The band gaps of 15 crystals of space group R-3m were calculated with G0W0@PBE. The program was VASP. The results are in the table. The structures used here come from an earlier relaxation with r2SCAN. Unlike the other values, the mean atomic mass follows directly from the formula.

```
crystal  mean atomic mass (u)  band gap (eV)
HfGeO4                  52.52          2.749
RbNbN2                  51.60          1.343
NaAuBr2                 94.94          2.049
Li6BiSb                 46.55          1.067
Ba2TeS                 108.58          2.731
CuRhO2                  49.61          1.467
BaGeF6                  40.49         10.148
LaTlTe2                149.62          1.851
LaTlSe2                125.31          2.812
B                       10.81          2.054
NaBiSe2                 97.48          1.711
GaP                     50.35          1.291
TlBiSe2                142.83          0.521
MgCdS2                  50.21          2.429
K2BrCl                  48.39          7.285
```

Of all the crystals, BaGeF6 has the largest band gap. It is 10.148 eV. At the other end stands TlBiSe2, with 0.521 eV. There is no clear connection between the mean atomic mass and the band gap in these data.